**Calculated isotopically pure lattice thermal conductivity at 300 K and lattice parameter a for crystals of space group Pmm2**

Values of isotopically pure lattice thermal conductivity at 300 K and lattice parameter a for 9 crystals of space group Pmm2 are given below. They were computed with the unnamed plane-wave code using r2SCAN.

| crystal | lattice thermal conductivity at 300 K, single isotopes (W/(m K)) | a (Å) |
|---|---|---|
| CdHgTeSe | 1 | 4.511 |
| ZnCdTeSe | 6 | 4.287 |
| Al3InP4 | 32 | 3.942 |
| MgZn5Se6 | 13 | 4.035 |
| MgZn5Te6 | 14 | 4.358 |
| MgZn5S6 | 20 | 3.840 |
| BeCdTeSe | 9 | 4.054 |
| Al3InN4 | 85 | 3.183 |
| Al3BAsP3 | 27 | 3.711 |

In most cases, the larger the lattice parameter a, the lower the isotopically pure lattice thermal conductivity at 300 K. One exception: lattice parameter a is 4.358 Å for MgZn5Te6 and 4.054 Å for BeCdTeSe, while isotopically pure lattice thermal conductivity at 300 K is 14 W/(m K) for MgZn5Te6 and 9 W/(m K) for BeCdTeSe, so the isotopically pure lattice thermal conductivity at 300 K of MgZn5Te6 is higher despite its larger lattice parameter a. The largest value of isotopically pure lattice thermal conductivity at 300 K belongs to Al3InN4 (85 W/(m K)), the smallest to CdHgTeSe (1 W/(m K)).